VASP was used with PBEsol to calculate the maximum gap near the Fermi level and distance to the site's neighbours of the 12 point defects in crystals that contain tellurium tabulated below.

```json
[
  {"crystal": "MgTe", "crystal structure": "wurtzite", "defect": "5.56% Ga", "max. gap near the Fermi level (eV)": 1.48, "mean distance to neighbours (Å)": 2.793},
  {"crystal": "BiSb3Te6", "crystal structure": "–", "defect": "Ge-doped, sheet, cell of 20 atoms", "max. gap near the Fermi level (eV)": 0.73, "mean distance to neighbours (Å)": 2.968},
  {"crystal": "Zn3Te2Se", "crystal structure": "Cm", "defect": "5.56% Ga", "max. gap near the Fermi level (eV)": 0.74, "mean distance to neighbours (Å)": 2.655},
  {"crystal": "As4Te3S3", "crystal structure": "–", "defect": "Se-doped, sheet, cell of 20 atoms", "max. gap near the Fermi level (eV)": 0.94, "mean distance to neighbours (Å)": 2.807},
  {"crystal": "ZnTe", "crystal structure": "zinc blende", "defect": "Be-doped, cell of 32 atoms", "max. gap near the Fermi level (eV)": 1.36, "mean distance to neighbours (Å)": 2.465},
  {"crystal": "Zn2CdHgTe4", "crystal structure": "I-4", "defect": "Ga-doped, cell of 32 atoms", "max. gap near the Fermi level (eV)": 0.36, "mean distance to neighbours (Å)": 2.775},
  {"crystal": "Mg3ZnTe2S2", "crystal structure": "Cmm2", "defect": "Br-doped, cell of 32 atoms", "max. gap near the Fermi level (eV)": 1.44, "mean distance to neighbours (Å)": 2.873},
  {"crystal": "Mg4TeSe3", "crystal structure": "P-43m", "defect": "Bi-doped, cell of 32 atoms", "max. gap near the Fermi level (eV)": 0.87, "mean distance to neighbours (Å)": 2.846},
  {"crystal": "ZnCdTe2", "crystal structure": "R3m", "defect": "25% I", "max. gap near the Fermi level (eV)": 0.35, "mean distance to neighbours (Å)": 2.852},
  {"crystal": "ZnGaInTe4", "crystal structure": "I-4", "defect": "Li-doped, cell of 35 atoms", "max. gap near the Fermi level (eV)": 0.95, "mean distance to neighbours (Å)": 2.732},
  {"crystal": "MgZn4Te5", "crystal structure": "R3m", "defect": "Sb-doped, cell of 30 atoms", "max. gap near the Fermi level (eV)": 0.96, "mean distance to neighbours (Å)": 2.581},
  {"crystal": "Zn3Cd2Te2Se3", "crystal structure": "R3m", "defect": "P-doped, cell of 30 atoms", "max. gap near the Fermi level (eV)": 0.47, "mean distance to neighbours (Å)": 2.328}
]
```

The maximum gap near the Fermi level of a crystal here gives little indication of its distance to the site's neighbours. Taking only the 8 crystals that contain zinc, the mean distance to the site's neighbours comes to 2.658 Å. The other crystals give a mean of 2.853 Å.